This table holds calculated transverse speed of sound and elastic constant C33 for 9 crystals that contain fluorine. The calculations used CHGNet 0.3.0 as implemented in the chgnet package. Mean atomic mass is taken from the formula, not from the calculations.

```
crystal                mean atomic mass (u)  transverse speed of sound (km/s)  C33 (GPa)
NiF2 (rutile)                         32.23                               2.2        117
K2SnF6 (P-3m1)                        34.54                               1.3         29
Rb2SnF6 (P-3m1)                       44.85                               1.4         24
MnIn2F4 (I4/mmm)                      51.51                               1.4         88
Cs2SnF6 (P-3m1)                       55.39                               1.3         28
CuSnPF (P4/mmm)                       58.06                               1.6        238
ZnSnPF (P4/mmm)                       58.52                               2.0        174
Ba2Fe2Se2OF2 (I4/mmm)                 66.48                               1.8         56
Tl2SnF6 (P-3m1)                       71.27                               1.1         28
```

Where the elastic constant C33 is higher, the transverse speed of sound is usually higher too. K2SnF6 has a higher elastic constant C33 than Rb2SnF6 (29 GPa against 24 GPa). Its transverse speed of sound is nevertheless lower: 1.3 km/s against 1.4 km/s. CuSnPF and NiF2 also go against the tendency. The elastic constant C33 of CuSnPF is higher (238 GPa vs. 117 GPa), but its transverse speed of sound (1.6 km/s) is lower than that of NiF2 (2.2 km/s). The highest elastic constant C33 belongs to CuSnPF, at 238 GPa. The lowest elastic constant C33 belongs to Rb2SnF6, at 24 GPa. Down the group, in the series K2SnF6 29 GPa, Rb2SnF6 24 GPa, Cs2SnF6 28 GPa, the elastic constant C33 follows no single direction.